Computed Fermi velocity, density of states near the Fermi level and volume per atom in crystals of space group F-43m

Below are 9 crystals of space group F-43m. Their Fermi velocity, density of states near the Fermi level and volume per atom come from r2SCAN calculations run in GPAW.

```
crystal,mean Fermi velocity (×10⁵ m/s),DOS within 0.2 eV of the Fermi level (states/eV per atom),volume per atom (Å³)
Li2TlCd,11.28,0.248,19.518
Ni2AuSn,6.17,0.584,14.845
TaAlNiAg,4.58,0.480,15.036
Li2InCd,11.35,0.247,18.918
LiCd2Ge,9.98,0.355,19.376
Fe2CoGe,3.69,0.677,11.617
Li2CdIr,5.74,0.321,15.343
Mg2CuGe,9.41,0.406,17.059
Li2AlPt,9.07,0.327,13.710
```

Sorting by Fermi velocity roughly sorts by volume per atom as well, in the same direction. Compare Li2AlPt and TaAlNiAg: the Fermi velocity is 9.07 ×10⁵ m/s for Li2AlPt and 4.58 ×10⁵ m/s for TaAlNiAg, while the volume per atom is 13.710 Å³ and 15.036 Å³. So here the higher Fermi velocity goes with the smaller volume per atom.